Crystals that contain fluorine, calculated Poisson's ratio, formation energy and density

Below are Poisson's ratio, formation energy and density of 11 crystals that contain fluorine. All values were calculated with PET-MAD-S 1.6 in UPET.

```
crystal    structure  Poisson's ratio  formation energy (eV/atom)  density (g/cm³)
Cs4RbF5         C2/m           0.2952                       -2.88             4.51
Li2YTe2F        Cmmm           0.2644                       -1.89             3.89
Na3ClF2         C2/c           0.2502                       -2.60             2.52
Cd2SnF6         Cmcm           0.3720                       -2.44             6.03
Ba2HI2F       P2_1/m           0.2598                       -2.42             5.22
Ca2Cl3F       Pmn2_1           0.2445                       -3.06             2.66
LiZnAlF6        P312           0.2831                       -3.31             3.97
CsLuF4          R-3m           0.3043                       -3.92             6.00
Mg2Zn2HF7         Cm           0.2986                       -2.86             3.96
Al4N3F3           C2           0.2299                       -2.19             3.54
Ba4H3Cl4F      I-42m           0.2776                       -2.32             4.23
```

A higher Poisson's ratio is mostly found in crystals whose density is higher. Ba2HI2F does not fit this trend. Its density is higher than that of Mg2Zn2HF7 (5.22 g/cm³ against 3.96 g/cm³), yet its Poisson's ratio is lower (0.2598 against 0.2986). The Poisson's ratio is highest for Cd2SnF6, at 0.3720, and lowest for Al4N3F3, at 0.2299.